The table lists work function and density of states near the Fermi level for 20 films that contain cobalt, calculated with LDA in VASP 6.6.1. Structural relaxation used a different method, PBEsol.

| crystal | crystal structure | film | work function (eV) | DOS within 0.2 eV of the Fermi level (states/eV per atom) |
|---|---|---|---|---|
| CoSi2(111) | fluorite | 18.4 Å | 5.303 | 0.5 |
| FeCo(010) | Cmmm | 4.0 Å | 5.228 | 1.0 |
| Co2B(101) | I4/mcm | 4.8 Å | 5.199 | 1.3 |
| CoRh(10-11) | R-3m | 9.0 Å | 5.167 | 1.5 |
| CoPtSiGe(110) | P4mm | 7.0 Å | 5.163 | 0.7 |
| AlCo(110) | CsCl type | 10.0 Å | 5.110 | 0.6 |
| CoPdO2(11-20) | R-3m | 4.2 Å | 5.098 | 0.9 |
| Al2CoRu(110) | P4/mmm | 10.3 Å | 5.061 | 0.9 |
| CrCo2Si(110) | Heusler | 7.9 Å | 5.043 | 1.2 |
| Al3CoRhRu(010) | Amm2 | 4.1 Å | 5.027 | 1.1 |
| Co2C(100) | Pnnm | 8.6 Å | 4.978 | 1.0 |
| CoNiPd(11-20) | – | 8 Å, Pd at the surface | 4.932 | 1.3 |
| CoW2B2(100) | Immm | 4.7 Å | 4.890 | 0.8 |
| Co2Rh(001) | Immm | 15.4 Å | 4.832 | 1.7 |
| CoNiSiGe(001) | P2_1/m | 17.5 Å | 4.767 | 0.5 |
| CaCo2As2(101) | I4/mmm | 3.7 Å | 4.741 | 0.8 |
| AlCoCu(110) | half-Heusler | 7.7 Å | 4.720 | 1.0 |
| CoSn2(101) | I4/mcm | 6.1 Å | 4.512 | 0.7 |
| Fe4Co(001) | I4/mmm | 21.1 Å | 4.351 | 1.1 |
| CaCo2Si2(100) | – | 10 Å, Co at the surface | 4.336 | 0.7 |

Work function ranges from 4.336 eV for CaCo2Si2(100) to 5.303 eV for CoSi2(111). Here work function says little about density of states near the Fermi level. Work function barely separates CoRh(10-11) from CoPtSiGe(110) (5.167 eV, 5.163 eV). Density of states near the Fermi level does: 1.5 states/eV per atom against 0.7 states/eV per atom.